Here are 6 films that contain ruthenium, each with its surface energy, density of states near the Fermi level and work function as calculated using PBEsol in the unnamed code.

| crystal | crystal structure | film | surface energy (J/m²) | DOS within 0.2 eV of the Fermi level (states/eV per atom) | work function (eV) |
|---|---|---|---|---|---|
| RuO2(110) | rutile | 15.8 Å | 1.33 | 0.62 | 5.35 |
| TiAlCoRu(110) | F-43m | 6.3 Å | 2.72 | 0.78 | 4.58 |
| CoIr2Ru(010) | Cm | 4.0 Å | 3.33 | 1.64 | 4.85 |
| Al4CoNiRu2(100) | I4/mmm | 10.4 Å | 2.32 | 0.66 | 4.87 |
| Ni2PtRu3(100) | Pmma | 5.6 Å | 2.80 | 1.60 | 5.03 |
| RuB2(100) | Pmmn | 5.7 Å | 2.88 | 0.36 | 5.14 |

A higher density of states near the Fermi level tends to go with a smaller work function in this table. One pair that breaks the pattern is RuO2(110) and RuB2(100). Although RuO2(110) has a higher density of states near the Fermi level (0.62 states/eV per atom, compared with 0.36 states/eV per atom for RuB2(100)), its work function is larger (5.35 eV, compared with 5.14 eV). Those 3 crystals that contain cobalt come out at 4.77 eV for the mean work function, and the remaining crystals at 5.17 eV. RuO2(110) has the largest work function in the table, 5.35 eV, and TiAlCoRu(110) the smallest work function, 4.58 eV.